## Band gap and ionisation energy, computed for single layers

SIESTA calculations with LDA supplied the band gap and ionisation energy of the 8 single layers tabulated below. All structures were first relaxed with r2SCAN+rVV10.

<table>
<tr><th>crystal</th><th>band gap (eV)</th><th>ionisation energy (eV)</th></tr>
<tr><td>GeBiSbTe4</td><td>0.842</td><td>5.2</td></tr>
<tr><td>SnBiSbTe4</td><td>0.740</td><td>5.2</td></tr>
<tr><td>Ag2WSe4</td><td>1.149</td><td>5.4</td></tr>
<tr><td>Ge2Sb2Se5</td><td>0.609</td><td>5.5</td></tr>
<tr><td>HfSnO3</td><td>3.389</td><td>5.6</td></tr>
<tr><td>GeSnS3</td><td>1.883</td><td>5.7</td></tr>
<tr><td>Hg2MoO4</td><td>2.457</td><td>6.8</td></tr>
<tr><td>B2O3</td><td>5.092</td><td>7.7</td></tr>
</table>

In this set the band gap is largest for B2O3 (5.092 eV) and smallest for Ge2Sb2Se5 (0.609 eV). Crystals with a larger band gap tend to have a higher ionisation energy as well. GeBiSbTe4 runs against this tendency: its band gap of 0.842 eV is larger than that of Ge2Sb2Se5 (0.609 eV), yet its ionisation energy, 5.2 eV, is lower than the 5.5 eV of Ge2Sb2Se5.